We calculated the maximum atomic spin moment, mean nearest-neighbour distance and density of 7 crystals that contain tellurium with rev-vdW-DF2. The calculations were run in VASP 6.6.1, and the results are collected in the table below. The mean atomic mass needs no calculation of this kind, since it is fixed by the formula of each crystal.

```
crystal            max. spin moment of an atom (μB)  mean atomic mass (u)  mean nearest-neighbour distance (Å)  density (g/cm³)
FeTe (rock salt)                               2.49                    92                                 2.70             7.73
Sc2MnGeTe5 (P3m1)                              4.13                    95                                 2.88             5.70
V3WTe6Se2 (P3m1)                               0.82                   105                                 2.66             7.34
VSnTe3Se (P3m1)                                0.99                   105                                 2.81             6.42
VMo3Te7S (P3m1)                                0.81                   105                                 2.67             7.23
MnBi2Te2Se2 (R3m)                              4.20                   127                                 2.89             7.32
Re4Te7S (P3m1)                                 0.60                   139                                 2.66             9.41
```

- As a rule, crystals with a larger maximum atomic spin moment also have a larger mean nearest-neighbour distance, though the tendency is not strict.
- Compare FeTe with VSnTe3Se: the maximum atomic spin moment of FeTe is larger (2.49 μB against 0.99 μB), while its mean nearest-neighbour distance is smaller (2.70 Å against 2.81 Å). This runs against the tendency.
- For the 3 crystals that contain vanadium, the mean maximum atomic spin moment comes to 0.87 μB. The remaining crystals give a mean of 2.85 μB.